# Calculated mean nearest-neighbour distance and surface energy of films that contain tungsten

The table below lists the mean nearest-neighbour distance and surface energy of 10 films that contain tungsten, all calculated with SevenNet-0 in SevenNet.

| crystal | crystal structure | film | mean nearest-neighbour distance (Å) | surface energy (J/m²) |
|---|---|---|---|---|
| WB3(10-10) | R-3m | 4.5 Å | 1.823 | 2.97 |
| W2B(101) | I4/mcm | 3.6 Å | 2.119 | 3.46 |
| HfWN2(10-10) | P-3m1 | 10.1 Å | 2.160 | 0.21 |
| Cr2WSi6(001) | C222 | 12.8 Å | 2.455 | 1.45 |
| Ni4W(110) | I4/m | 12.0 Å | 2.480 | 2.27 |
| WMoSi4(110) | Imma | 5.9 Å | 2.526 | 1.73 |
| WSi2(001) | I4/mmm | 3.9 Å | 2.601 | 1.50 |
| WMo(100) | Cmmm | 4.8 Å | 2.629 | 4.33 |
| WMo2(001) | Fmmm | 20.0 Å | 2.686 | 2.48 |
| Ta5RuW4(110) | P4/mmm | 6.8 Å | 2.703 | 2.94 |

Sorting the crystals by surface energy leaves the mean nearest-neighbour distance scattered, so within this table the two are not clearly related. Although the surface energy of WB3(10-10) (2.97 J/m²) is close to that of Ta5RuW4(110) (2.94 J/m²), the two crystals differ clearly in mean nearest-neighbour distance, with 1.823 Å and 2.703 Å. The mean nearest-neighbour distance is largest for Ta5RuW4(110), at 2.703 Å, and smallest for WB3(10-10), at 1.823 Å.